## Density, formation energy and volume per atom for a set of crystals of space group R3m

This table contains calculated values of density, formation energy and volume per atom for 13 crystals of space group R3m. All calculations were done in VASP 6.6.1 using PBEsol. Calculations of this kind do not show whether all of these crystals can be made. Some of them exist only on paper.

```
crystal     density (g/cm³)  formation energy (eV/atom)  volume per atom (Å³)
Ca3BiPO8               4.58                       -2.29                  13.6
Ni4CuAgSn2             9.81                       -0.02                  13.6
Mn3Sn2IN               8.02                        0.05                  16.1
AlGa4P3N2              4.36                       -0.36                  16.3
Al4Ag3                 6.29                       -0.05                  16.3
AlIn6As2N5             6.26                        0.03                  17.7
Zr2HfTiS8              5.17                       -1.28                  17.8
Al3In2P4N              3.69                       -0.33                  20.2
Zn5Se2S3               4.71                       -0.74                  20.5
Mg2Zn3TeS4             3.74                       -0.86                  22.2
Ga4CdAs4S              5.21                       -0.37                  23.1
Hg3PbS4                7.07                       -0.19                  27.5
In7Sb2P5               5.11                       -0.12                  27.9
```

No clear relation between the volume per atom and the density can be seen in this table. Density is calculated as mean atomic mass over volume per atom. If the mass is given in u and the volume in Å³, multiplying by 1.6605 gives the density in g/cm³.

Mn3Sn2IN and AlGa4P3N2 differ little in volume per atom (16.1 Å³ against 16.3 Å³) but clearly in density (8.02 g/cm³ against 4.36 g/cm³). Of the crystals in the table, 5 contain sulfur. Their mean volume per atom is 22.2 Å³, while that of the others is 17.7 Å³.